# Gap between filled and empty levels and maximum atomic spin moment: values for point defects in crystals that contain vanadium

Listed here are 6 point defects in crystals that contain vanadium with their gap between filled and empty levels and maximum atomic spin moment. The values were calculated with HSE06, using the unnamed plane-wave code. Structural relaxation had been carried out earlier with PBEsol.

| crystal | crystal structure | defect | gap between filled and empty levels (eV) | max. spin moment of an atom (μB) |
|---|---|---|---|---|
| V2Mn2O7 | C2/m | O vacancy (3-fold site), cell of 32 atoms | 0.221 | 4.000 |
| Hf2TiVO8 | Pm | Cl-doped, cell of 24 atoms | 2.182 | 1.310 |
| ScV2AgO7 | C2 | O vacancy (site 3 of 4), cell of 32 atoms | 1.552 | 0.757 |
| MgV2O6 | C2/m | P-doped, cell of 54 atoms | 1.984 | 0.748 |
| Na3VO4 | I-42m | H interstitial, +2.4% biaxial strain in the (001) plane, cell of 33 atoms | 2.654 | 0.641 |
| Lu2NbVO8 | I-4 | Ti-doped, cell of 24 atoms | 0.000 | 0.381 |

The gap between filled and empty levels is largest for the H interstitial in Na3VO4 and smallest for Ti-doped Lu2NbVO8, the two values being 2.654 eV and 0.000 eV. The values give no sign of a systematic link between the gap between filled and empty levels and the maximum atomic spin moment.